**Calculated shear modulus, maximum zone-centre phonon frequency without LO shift and elastic constant C33 for crystals that contain tin**

The table lists the shear modulus, maximum zone-centre phonon frequency without LO shift and elastic constant C33 of 17 crystals that contain tin, calculated with LDA in CP2K 2026.2.

| crystal | shear modulus (GPa) | max. phonon at Γ, no LO shift (cm⁻¹) | C33 (GPa) |
|---|---|---|---|
| Sn3N4 (P6_3/m) | 43.8 | 781.41 | 294 |
| Si6SnC (R3m) | 63.2 | 579.39 | 198 |
| Si3Sn (R-3m) | 50.5 | 508.10 | 158 |
| GeSn2C (P-4m2) | 50.0 | 491.49 | 139 |
| Si5Ge3Sn2 (R3m) | 36.2 | 463.02 | 145 |
| Si5Sn3 (P-4m2) | 47.0 | 440.87 | 118 |
| Si4Ge5Sn (I-4) | 56.8 | 406.40 | 136 |
| Si2Ge3Sn (I-4m2) | 52.1 | 394.38 | 127 |
| SiSn (R-3m) | 29.1 | 392.10 | 130 |
| ZnSnAsP (P3m1) | 34.7 | 325.86 | 136 |
| Sn2TeSeS2 (P3m1) | 15.9 | 313.45 | 39 |
| ZnNiSn2 (P-3m1) | 42.2 | 241.27 | 182 |
| SnSb2Te2Se2 (R3m) | 27.1 | 181.49 | 53 |
| SnPb2SeS2 (I4/mmm) | 35.0 | 172.22 | 160 |
| GeSnBi2Te5 (R3m) | 17.0 | 170.16 | 51 |
| SnPb3Te3Se (P4/mmm) | 31.5 | 120.30 | 138 |
| CdSnTeSe (P4/mmm) | 27.9 | 119.04 | 118 |

Of the crystals listed, Si6SnC has the highest shear modulus, at 63.2 GPa, and Sn2TeSeS2 the lowest, at 15.9 GPa. As a rule, the shear modulus is higher where the maximum zone-centre phonon frequency without LO shift is higher, with some exceptions. Sn3N4 has a higher maximum zone-centre phonon frequency without LO shift than Si4Ge5Sn (781.41 cm⁻¹ against 406.40 cm⁻¹). Its shear modulus, at 43.8 GPa, is nevertheless lower than the 56.8 GPa of Si4Ge5Sn. A further exception: Sn2TeSeS2 has a higher maximum zone-centre phonon frequency without LO shift than SnPb3Te3Se (313.45 cm⁻¹ against 120.30 cm⁻¹), while the shear modulus of Sn2TeSeS2 (15.9 GPa) is lower than that of SnPb3Te3Se (31.5 GPa). For Si2Ge3Sn and SiSn, the maximum zone-centre phonon frequency without LO shift is close, at 394.38 cm⁻¹ and 392.10 cm⁻¹. The shear modulus, at 52.1 GPa and 29.1 GPa, is not.